The surface energy and mean nearest-neighbour distance of the 11 films with (11-20) faces that contain nitrogen in the following table are calculated values, obtained with SevenNet-l3i5 as implemented in SevenNet 0.13.0.

| crystal | crystal structure | film | surface energy (J/m²) | mean nearest-neighbour distance (Å) |
|---|---|---|---|---|
| ScV2BrN2(11-20) | P-6m2 | 9.4 Å | 0.212 | 2.10 |
| Ga2PN(11-20) | R3m | 7.0 Å | 0.354 | 2.01 |
| In4P3N(11-20) | R3m | 10.2 Å | 0.437 | 2.39 |
| CdGeN2(11-20) | R3m | 6.7 Å | 0.575 | 1.92 |
| MgRuN2(11-20) | R3m | 9.8 Å | 0.587 | 1.90 |
| YScInN3(11-20) | P3m1 | 10.1 Å | 1.736 | 2.20 |
| Ti2NO(11-20) | R-3m | 9.0 Å | 1.910 | 2.03 |
| TaMoCN(11-20) | P3m1 | 4.4 Å | 1.978 | 2.05 |
| BN(11-20) | wurtzite | 7.6 Å | 2.000 | 1.50 |
| Nb3CN2(11-20) | P-6m2 | 6.0 Å | 2.708 | 2.13 |
| Hf4C3N(11-20) | R-3m | 6.6 Å | 2.875 | 2.16 |

No evident connection between the surface energy and the mean nearest-neighbour distance emerges from these data. The mean nearest-neighbour distance ranges from 1.50 Å for BN(11-20) up to 2.39 Å for In4P3N(11-20).